**Calculated ionisation energy, electron affinity and minimum direct gap of sheets that contain tellurium**

Below are ionisation energy, electron affinity and minimum direct gap for 9 sheets that contain tellurium, as obtained from calculations with r2SCAN in GPAW. All structures were first relaxed with PBE+D3(BJ) and then used as input.

<table>
<tr><th>crystal</th><th>form</th><th>ionisation energy (eV)</th><th>electron affinity (eV)</th><th>minimum direct gap (eV)</th></tr>
<tr><td>HfTeS</td><td>single layer</td><td>5.477</td><td>5.195</td><td>0.885</td></tr>
<tr><td>Hf3Te2SeS3</td><td>2 layers</td><td>5.090</td><td>4.802</td><td>1.130</td></tr>
<tr><td>Bi2Te2S</td><td>2 layers</td><td>5.265</td><td>4.470</td><td>0.820</td></tr>
<tr><td>Bi2Te2Se</td><td>turned 180°, Te over Te</td><td>5.366</td><td>4.390</td><td>1.123</td></tr>
<tr><td>Sb2Te2Se</td><td>3 layers</td><td>4.664</td><td>4.304</td><td>0.360</td></tr>
<tr><td>Sb2Te3</td><td>2 layers</td><td>4.693</td><td>4.163</td><td>0.530</td></tr>
<tr><td>InTe</td><td>2 layers</td><td>5.229</td><td>3.949</td><td>1.405</td></tr>
<tr><td>GaTe</td><td>turned 180°, Te over a hollow</td><td>5.031</td><td>3.870</td><td>1.625</td></tr>
<tr><td>WTeS</td><td>2 layers</td><td>3.655</td><td>3.103</td><td>1.778</td></tr>
</table>

HfTeS has the highest ionisation energy, at 5.477 eV. WTeS has the lowest, at 3.655 eV. Electron affinity and ionisation energy tend to move together here. Crystals with a larger electron affinity mostly show a higher ionisation energy. The tendency does not hold for Hf3Te2SeS3 compared with Bi2Te2Se. With electron affinity values of 4.802 eV and 4.390 eV, their ionisation energies are 5.090 eV and 5.366 eV, so the ionisation energy of Hf3Te2SeS3 is lower. The comparison of Sb2Te2Se with InTe runs against the tendency too: electron affinity is 4.304 eV for Sb2Te2Se and 3.949 eV for InTe, so Sb2Te2Se has the larger electron affinity, but ionisation energy is 4.664 eV for Sb2Te2Se and 5.229 eV for InTe, which makes it lower for Sb2Te2Se.